# Calculated density of states near the Fermi level, change in volume per atom and distance to the site's neighbours of point defects in crystals that contain tin

Please find below the density of states near the Fermi level, change in volume per atom and distance to the site's neighbours of 9 point defects in crystals that contain tin, which I calculated with r2SCAN in the unnamed code.

```json
[
  {"crystal": "Si5Ge3Sn6", "crystal structure": "Cm", "defect": "Mg-doped, cell of 28 atoms", "DOS within 0.4 eV of the Fermi level (states/eV per atom)": 0.136, "change in volume (%)": -1.0, "mean distance to neighbours (Å)": 2.7385},
  {"crystal": "HfGe2Sn", "crystal structure": "R3m", "defect": "12.5% As", "DOS within 0.4 eV of the Fermi level (states/eV per atom)": 0.240, "change in volume (%)": -0.5, "mean distance to neighbours (Å)": 2.6643},
  {"crystal": "AuSn", "crystal structure": "NiAs type", "defect": "6.25% Y", "DOS within 0.4 eV of the Fermi level (states/eV per atom)": 0.341, "change in volume (%)": 0.5, "mean distance to neighbours (Å)": 2.9534},
  {"crystal": "CuAg5Sn2", "crystal structure": "Pm", "defect": "12.5% Pb", "DOS within 0.4 eV of the Fermi level (states/eV per atom)": 0.252, "change in volume (%)": 0.8, "mean distance to neighbours (Å)": 3.0203},
  {"crystal": "V3Sn", "crystal structure": "Pm-3n", "defect": "16.7% Mo", "DOS within 0.4 eV of the Fermi level (states/eV per atom)": 1.073, "change in volume (%)": 1.5, "mean distance to neighbours (Å)": 2.8783},
  {"crystal": "Ge5Sn3", "crystal structure": "Pm", "defect": "16.7% Sb", "DOS within 0.4 eV of the Fermi level (states/eV per atom)": 0.245, "change in volume (%)": 1.6, "mean distance to neighbours (Å)": 2.7320},
  {"crystal": "ZnNiSn2", "crystal structure": "P-3m1", "defect": "25% Ag, −2% biaxial strain in the (0001) plane", "DOS within 0.4 eV of the Fermi level (states/eV per atom)": 0.373, "change in volume (%)": 2.0, "mean distance to neighbours (Å)": 2.7943},
  {"crystal": "Sn", "crystal structure": "I4/mmm", "defect": "12.5% Pb", "DOS within 0.4 eV of the Fermi level (states/eV per atom)": 0.530, "change in volume (%)": 2.3, "mean distance to neighbours (Å)": 3.3339},
  {"crystal": "ScAgSn", "crystal structure": "P-62m", "defect": "11.1% Pb", "DOS within 0.4 eV of the Fermi level (states/eV per atom)": 0.415, "change in volume (%)": 2.5, "mean distance to neighbours (Å)": 3.2321}
]
```

The change in volume per atom ranges from -1.0 % for Mg-doped Si5Ge3Sn6 to 2.5 % for ScAgSn with 11.1% Pb. The change in volume per atom and the density of states near the Fermi level tend to rise together: crystals with a larger change in volume per atom mostly show a higher density of states near the Fermi level. An exception can be seen in Ge5Sn3 with 16.7% Sb, whose change in volume per atom (1.6 %) is larger than that of AuSn with 6.25% Y (0.5 %), while its density of states near the Fermi level (0.245 states/eV per atom) is lower than that of AuSn with 6.25% Y (0.341 states/eV per atom). A further exception concerns ZnNiSn2 with 25% Ag and V3Sn with 16.7% Mo: ZnNiSn2 with 25% Ag has the larger change in volume per atom of the two (2.0 % against 1.5 %), yet its density of states near the Fermi level is lower than that of V3Sn with 16.7% Mo (0.373 states/eV per atom against 1.073 states/eV per atom). The mean change in volume per atom is 0.0 % for the 3 crystals that contain germanium, against 1.6 % for the rest.